### Results for crystals that contain tantalum: shear modulus, transverse speed of sound and minimum optical phonon frequency

The shear modulus, transverse speed of sound and minimum optical phonon frequency of 8 crystals that contain tantalum follow, all computed in UPET 0.3.1 with PET-OMat-S.

<table>
<tr><th>crystal</th><th>structure</th><th>shear modulus (GPa)</th><th>transverse speed of sound (km/s)</th><th>min. optical phonon at Γ (cm⁻¹)</th></tr>
<tr><td>TaCrN2</td><td>R-3m</td><td>109.9</td><td>3.131</td><td>-210</td></tr>
<tr><td>MgTaPt2</td><td>P4/mmm</td><td>80.2</td><td>2.291</td><td>86</td></tr>
<tr><td>Hf2TaNbCN3</td><td>P4mm</td><td>141.9</td><td>3.385</td><td>90</td></tr>
<tr><td>TaCoAgRu</td><td>Pmmm</td><td>103.8</td><td>2.856</td><td>90</td></tr>
<tr><td>TiTa2NbO8</td><td>Cmmm</td><td>87.9</td><td>3.454</td><td>100</td></tr>
<tr><td>TaNbWSi6</td><td>I4mm</td><td>131.2</td><td>4.045</td><td>106</td></tr>
<tr><td>TaNb3N4</td><td>Pmm2</td><td>216.9</td><td>4.737</td><td>171</td></tr>
<tr><td>TaIrGe</td><td>half-Heusler</td><td>54.2</td><td>2.001</td><td>178</td></tr>
</table>

The minimum optical phonon frequency and the transverse speed of sound show no clear relation here. The highest minimum optical phonon frequency belongs to TaIrGe (178 cm⁻¹), the lowest to TaCrN2 (-210 cm⁻¹). A negative value in the table stands for an imaginary frequency. Any imaginary frequency shows that the structure is not stable in this form.